# Calculated densities for crystals of space group Fmmm

The table lists densities for 9 crystals of space group Fmmm, calculated with PBE in the unnamed plane-wave code. Mean atomic masses follow from the formulas, not from the calculations.

| crystal | density (g/cm³) | mean atomic mass (u) |
|---|---|---|
| SiC2 | 2.4 | 17.4 |
| Si | 3.2 | 28.1 |
| Ba | 3.6 | 137.3 |
| Ti2W | 9.3 | 93.2 |
| Ti2W3 | 13.1 | 129.5 |
| Si2O | 2.5 | 24.1 |
| Ga2SnO4 | 3.7 | 46.0 |
| HfSi2N2 | 7.3 | 52.5 |
| Cr | 7.2 | 52.0 |

Where the mean atomic mass is higher, the density is mostly higher as well. Ba is an exception: its mean atomic mass is higher than that of HfSi2N2 (137.3 u against 52.5 u), yet its density is lower (3.6 g/cm³ against 7.3 g/cm³). More room per atom makes Ba less dense than HfSi2N2, although its atoms are heavier. The volumes per atom are 63.42 Å³ and 11.95 Å³. For the 4 crystals that contain silicon, the density averages 3.9 g/cm³. The remaining crystals average 7.4 g/cm³. At 13.1 g/cm³, the density of Ti2W3 is the highest density in the table. At 2.4 g/cm³, that of SiC2 is the lowest density.